Calculated density of states near the Fermi level and surface energy of films that contain bismuth

For 10 films that contain bismuth, we collect here the density of states near the Fermi level and surface energy as calculated with PBEsol using VASP.

| crystal | crystal structure | film | DOS within 0.2 eV of the Fermi level (states/eV per atom) | surface energy (J/m²) |
|---|---|---|---|---|
| LaBi(001) | rock salt | 13.1 Å | 0.128 | 0.544 |
| Li4InAg2Bi(11-20) | R3m | 11.6 Å | 0.290 | 0.682 |
| Lu2BiP(11-20) | R-3m | 8.0 Å | 0.303 | 1.240 |
| PtBi2(001) | Pa-3 | 6.7 Å | 0.326 | 0.686 |
| LiBi(110) | P4/mmm | 11.8 Å | 0.386 | 0.426 |
| La2BiO2(101) | I4/mmm | 3.9 Å | 0.427 | 0.792 |
| SrBi3(111) | Cu3Au type | 5.8 Å | 0.641 | 0.468 |
| AuBiTe4(100) | P2/m | 5.9 Å | 0.773 | 0.357 |
| PdBi(10-10) | NiAs type | 7.4 Å | 0.788 | 0.834 |
| InNi3Bi(11-20) | P-6m2 | 6.4 Å | 0.850 | 1.017 |

No obvious connection between the surface energy and the density of states near the Fermi level emerges from these values. The density of states near the Fermi level spans from 0.128 states/eV per atom for LaBi(001) up to 0.850 states/eV per atom for InNi3Bi(11-20).